**Values of density and volume per atom in crystals that contain aluminium**

We computed the density and volume per atom of 19 crystals that contain aluminium at the MACE-MPA-0 level in MACE, and the table gathers the values. The mean atomic mass needs no calculation beyond the formula of each crystal.

| crystal | mean atomic mass (u) | density (g/cm³) | volume per atom (Å³) |
|---|---|---|---|
| Ti2AlN (P6_3/mmc) | 34.18 | 4.30 | 13.19 |
| Al5CuAg4 (P-6m2) | 62.99 | 6.46 | 16.19 |
| AlCo6Cu (P4/mmm) | 55.52 | 8.14 | 11.32 |
| AlB3As4 (P-43m) | 44.89 | 4.67 | 15.97 |
| Al2GaSb2As (P3m1) | 73.69 | 4.46 | 27.46 |
| LaAlO3 (Imma) | 42.78 | 6.36 | 11.17 |
| AlGaIn2N4 (P3m1) | 47.80 | 5.87 | 13.53 |
| LaYAl2O6 (I-42m) | 37.78 | 5.81 | 10.79 |
| AlIn3SbAs2P (Pm) | 84.25 | 4.91 | 28.51 |
| MnZn2Al2Ni3 (P4/mmm) | 51.97 | 6.98 | 12.36 |
| AlGa (CsCl type) | 48.35 | 4.54 | 17.70 |
| Al3RhRu2 (P-3m1) | 64.33 | 7.88 | 13.55 |
| Al3InAs4 (Pm) | 61.93 | 4.14 | 24.83 |
| Al3InSe4 (Pm-3m) | 63.96 | 4.82 | 22.01 |
| Al4InSb5 (R3m) | 83.15 | 4.45 | 31.04 |
| Al4Ni5Cu3 (P3m1) | 49.34 | 6.87 | 11.92 |
| Ba2AlSbO6 (Fm-3m) | 51.94 | 6.56 | 13.16 |
| MgZrAl2O6 (Pmma) | 26.55 | 4.49 | 9.82 |
| AlAgMo2O8 (P2) | 37.90 | 5.36 | 11.73 |

Crystals with a larger volume per atom tend to have a higher mean atomic mass as well, though not necessarily without exceptions. One exception is given by AlB3As4 and AlCo6Cu: the volume per atom is larger for AlB3As4 (15.97 Å³) than for AlCo6Cu (11.32 Å³), while the mean atomic mass is lower for AlB3As4 (44.89 u) than for AlCo6Cu (55.52 u). Of all the entries, Al4InSb5 reaches the largest volume per atom (31.04 Å³), while MgZrAl2O6 has the smallest volume per atom (9.82 Å³).